The table lists density of states near the Fermi level, volume per atom, c-axis Drude plasma energy and c-axis product of resistivity and mean free path for 12 crystals of space group R3m that contain carbon, calculated with PBE in VASP 6.6.1.

| crystal | DOS within 0.2 eV of the Fermi level (states/eV per atom) | volume per atom (Å³) | c-axis Drude plasma energy (eV) | c-axis product of resistivity and mean free path (×10⁻¹⁶ Ω m²) |
|---|---|---|---|---|
| ZrTiC | 0.57 | 15.2 | 2.784 | 22.0 |
| ZrWMoC2 | 0.67 | 13.0 | 4.552 | 10.5 |
| VWAsC | 0.61 | 12.9 | 3.813 | 10.8 |
| TiVC | 0.89 | 12.1 | 4.389 | 7.9 |
| TiWMoC2 | 0.69 | 11.7 | 3.910 | 9.3 |
| TaVMoC2 | 0.66 | 11.6 | 5.951 | 7.1 |
| TiVMoC2 | 0.42 | 11.2 | 4.059 | 13.5 |
| TaNbCN | 0.29 | 11.1 | 4.344 | 20.6 |
| CrWMoC2 | 0.62 | 11.0 | 3.443 | 16.6 |
| VWCO | 0.49 | 10.6 | 1.650 | 88.7 |
| TiNbCN | 0.36 | 10.5 | 4.936 | 13.3 |
| NbCrCN | 0.31 | 10.1 | 3.129 | 24.5 |

Sorting by density of states near the Fermi level roughly reverses the order by c-axis product of resistivity and mean free path, with smaller c-axis products of resistivity and mean free path mostly among crystals of higher density of states near the Fermi level. An exception: ZrTiC has a higher density of states near the Fermi level than TiNbCN (0.57 states/eV per atom against 0.36 states/eV per atom), yet its c-axis product of resistivity and mean free path is larger (22.0 ×10⁻¹⁶ Ω m² against 13.3 ×10⁻¹⁶ Ω m²). If the table is split, the 3 crystals that contain niobium come to a mean density of states near the Fermi level of 0.32 states/eV per atom, the rest to 0.62 states/eV per atom. The density of states near the Fermi level ranges from 0.29 states/eV per atom for TaNbCN to 0.89 states/eV per atom for TiVC.